We report the calculated density and formation energy of 10 crystals of space group Cmc2_1 that contain silicon. All values come from r2SCAN runs in the unnamed plane-wave code.

```
crystal     density (g/cm³)  formation energy (eV/atom)
Si2N2O                  2.8                     -1.8305
Hf3CoNiSi3             10.2                     -0.8580
ZrTi3Si4                4.6                     -0.8196
Cu2SiS3                 4.0                     -0.5683
Ag2SiSe3                5.4                     -0.3204
Ag2SiTe3                5.7                     -0.1008
Si2SnC3                 4.9                      0.0199
Si2Ge3Sn                4.6                      0.0437
SiGe3Sn2                5.2                      0.0486
Si3SnC2                 4.5                      0.3509
```

The density varies without a discernible dependence on the formation energy. The mean formation energy is 0.1158 eV/atom among the 4 crystals that contain tin and -0.7496 eV/atom among the others.